Poisson's ratio and lattice parameter a of crystals of space group P4/mmm that contain nitrogen

We calculated the Poisson's ratio and lattice parameter a of 8 crystals of space group P4/mmm that contain nitrogen with SevenNet-l3i5, using SevenNet 0.13.0, and collected the results in the table.

```
crystal   Poisson's ratio  a (Å)
VCrN2                0.41  2.937
NbMoCN               0.39  3.144
Ti3NbN4              0.32  3.049
NbCrCN               0.30  3.082
Mn2CrGaN             0.29  3.767
Hf3Ti5N8             0.29  4.384
HfTiCN               0.24  3.191
BaTaNO2              0.24  4.138
```

In most cases a crystal with a higher Poisson's ratio than another has a smaller lattice parameter a. HfTiCN and Hf3Ti5N8 break the rule: Hf3Ti5N8 has a higher Poisson's ratio (0.29 against 0.24) and still a larger lattice parameter a (4.384 Å against 3.191 Å).